## Table of Fermi velocity and mean nearest-neighbour distance for crystals that contain palladium

For 9 crystals that contain palladium, Fermi velocity and mean nearest-neighbour distance were computed using PBEsol in GPAW 26.7.0, and the results are collected below.

\begin{tabular}{lrr}
\hline
crystal & mean Fermi velocity (×10⁵ m/s) & mean nearest-neighbour distance (Å) \\
\hline
PdSiAs (half-Heusler) & 6.84 & 2.571 \\
AuPdSn2 (P-3m1) & 9.90 & 2.752 \\
TiAlAgPd (F-43m) & 2.41 & 2.710 \\
PdPtSi (half-Heusler) & 7.70 & 2.534 \\
AuPd3 (Cmmm) & 2.73 & 2.784 \\
PdPtTeSe (Pmm2) & 3.91 & 2.488 \\
InPd (WC type) & 7.64 & 2.766 \\
InAuPdSn (P3m1) & 8.02 & 2.732 \\
ZnNiAuPd (F-43m) & 4.90 & 2.616 \\
\hline
\end{tabular}

Of all entries, AuPd3 has the largest mean nearest-neighbour distance (2.784 Å) and PdPtTeSe the smallest (2.488 Å). No clear relation between Fermi velocity and mean nearest-neighbour distance shows up in this table.

Not all of these crystals are known to be makeable. The calculations do not tell, and some exist only on paper.